The table lists the work function and mean nearest-neighbour distance of 10 films with (001) faces, calculated with PBEsol in Quantum ESPRESSO.

<table>
<tr><th>crystal</th><th>crystal structure</th><th>film</th><th>work function (eV)</th><th>mean nearest-neighbour distance (Å)</th></tr>
<tr><td>ZrB12(001)</td><td>Fm-3m</td><td>7.4 Å</td><td>5.4</td><td>1.7407</td></tr>
<tr><td>CoCu(001)</td><td>Pmmn</td><td>5.0 Å</td><td>4.4</td><td>2.4097</td></tr>
<tr><td>HfSi2(001)</td><td>Cmcm</td><td>5.5 Å</td><td>4.4</td><td>2.5239</td></tr>
<tr><td>ScC(001)</td><td>rock salt</td><td>9.3 Å</td><td>4.1</td><td>2.2851</td></tr>
<tr><td>In(001)</td><td>–</td><td>9 Å, In at the surface</td><td>4.0</td><td>3.2671</td></tr>
<tr><td>In2Si13(001)</td><td>–</td><td>10 Å, In at the surface</td><td>4.0</td><td>2.4889</td></tr>
<tr><td>Mo(001)</td><td>bcc</td><td>6.3 Å</td><td>4.0</td><td>2.5901</td></tr>
<tr><td>Sc2InN3(001)</td><td>Immm</td><td>4.8 Å</td><td>3.7</td><td>2.2252</td></tr>
<tr><td>Na4IrO4(001)</td><td>I4/m</td><td>7.0 Å</td><td>3.3</td><td>2.0769</td></tr>
<tr><td>Zr2N(001)</td><td>rutile</td><td>8.2 Å</td><td>3.1</td><td>2.1583</td></tr>
</table>

Across these crystals, the work function does not follow the mean nearest-neighbour distance in any clear way. ZrB12(001) has the largest work function in the table, 5.4 eV, and Zr2N(001) the smallest, 3.1 eV.